This table holds calculated density of states near the Fermi level and maximum shift of a host atom for 10 point defects in crystals that contain sulfur. The method was PBE+D3(BJ), run in the unnamed code.

```
crystal    crystal structure                                                                defect  DOS within 0.4 eV of the Fermi level (states/eV per atom)  max. shift of a host atom (Å)
Hf2TeSe2S               P3m1                                   Se-on-Te antisite, cell of 24 atoms                                                       0.16                          0.041
NbMoS4                 P-6m2  Mo vacancy, +3% biaxial strain in the (0001) plane, cell of 23 atoms                                                       0.55                          0.657
ZrMoS4                 P-6m2                                   Mo-on-Zr antisite, cell of 54 atoms                                                       0.24                          0.130
TaWS4                     Cm                                     Ta interstitial, cell of 37 atoms                                                       0.13                          0.181
HfTeS                   P3m1                      Te-on-S antisite (site 3 of 4), cell of 36 atoms                                                       0.26                          0.158
TaWSe2S2                P3m1                                    Ta-on-W antisite, cell of 24 atoms                                                       0.47                          0.036
ScVSe2S2                P3m1                     S-on-Se antisite (next to 3 Sc), cell of 24 atoms                                                       0.52                          0.040
TiReMo2S8               Pmm2                     Ti-on-Mo antisite (site 1 of 2), cell of 24 atoms                                                       0.31                          0.019
ReMo3S8                 Imm2                            Mo vacancy (site 1 of 2), cell of 23 atoms                                                       0.46                          0.427
TaWSe3S                 P3m1                                     Cu interstitial, cell of 25 atoms                                                       0.28                          0.119
```

The largest maximum shift of a host atom belongs to the Mo vacancy in NbMoS4, with 0.657 Å. The smallest maximum shift of a host atom belongs to the Ti-on-Mo antisite in TiReMo2S8, with 0.019 Å. Knowing the density of states near the Fermi level of a crystal here does not help to guess its maximum shift of a host atom.